# Crystals that contain iron: degree of spin polarisation near the Fermi level and formation energy

Calculations with WC in GPAW 26.7.0 gave the degree of spin polarisation near the Fermi level and formation energy of 11 crystals that contain iron. The table below shows the results.

| crystal | structure | degree of spin polarisation (%) | formation energy (eV/atom) |
|---|---|---|---|
| TiAlFe2 | Heusler | 74.70 | -0.500 |
| FeNiAu2 | P4/mmm | 45.16 | 0.131 |
| FeNiAs | P-62m | 54.93 | -0.161 |
| LiFeH4 | Cmmm | 85.28 | 0.035 |
| FeRh | CsCl type | 75.39 | 0.022 |
| FeCo | CsCl type | 61.43 | -0.033 |
| Fe6SiPb | R-3m | 13.26 | 0.046 |
| Fe6SiSn | R-3m | 12.71 | -0.135 |
| FeNiSb | P-62m | 57.97 | 0.098 |
| FeNiP | P-62m | 70.79 | -0.545 |
| FeNiPt2 | P4/mmm | 27.83 | -0.146 |

The degree of spin polarisation near the Fermi level does not follow the formation energy in any clear way here. Going down the group gives the series FeNiP 70.79 %, FeNiAs 54.93 %, FeNiSb 57.97 %. The degree of spin polarisation near the Fermi level goes up at some steps and down at others.